Quantum ESPRESSO calculations at the PBEsol level supplied the maximum atomic spin moment and defect formation energy of the 10 point defects in crystals that contain cobalt collected here.

\begin{tabular}{lrrrr}
\hline
crystal & crystal structure & defect & max. spin moment of an atom (μB) & defect formation energy (eV) \\
\hline
LaCo2P2 & I4/mmm & P vacancy, cell of 24 atoms & 0.00 & 3.288 \\
Al4Co3Ir & P4/mmm & Co-on-Ir antisite, cell of 32 atoms & 0.00 & 0.702 \\
Al3CoCu2 & P4/mmm & Al vacancy (next to 6 Al and 8 Cu), cell of 23 atoms & 0.52 & 1.000 \\
Li2NbCo3O8 & R-3m & Co vacancy, cell of 27 atoms & 0.54 & 2.908 \\
ScInCo6N2 & P4/mmm & Co vacancy (site 2 of 3), cell of 39 atoms & 0.96 & 0.246 \\
CoAgO2 & R-3m & Co-on-Ag antisite, cell of 28 atoms & 1.65 & 0.811 \\
CoNi & R-3m & Ni-on-Co antisite, cell of 32 atoms & 1.71 & -0.068 \\
CoPt & P4/mmm & Co vacancy, cell of 31 atoms & 2.04 & 1.422 \\
FeCo2Si & Heusler & Si-on-Fe antisite, cell of 32 atoms & 2.75 & -0.544 \\
Fe3Co2Ni & P4/mmm & Co-on-Ni antisite, cell of 24 atoms & 2.75 & -0.227 \\
\hline
\end{tabular}

Sorting the table by defect formation energy reveals a broad trend: crystals with a higher defect formation energy mostly have a smaller maximum atomic spin moment. The Co vacancy in CoPt and the Co-on-Ir antisite in Al4Co3Ir do not fit the pattern. The defect formation energy of the Co vacancy in CoPt, 1.422 eV, is higher than that of the Co-on-Ir antisite in Al4Co3Ir, 0.702 eV, but its maximum atomic spin moment is larger: 2.04 μB versus 0.00 μB. The defects are neutral, and their energies refer to atoms exchanged with the pure elements.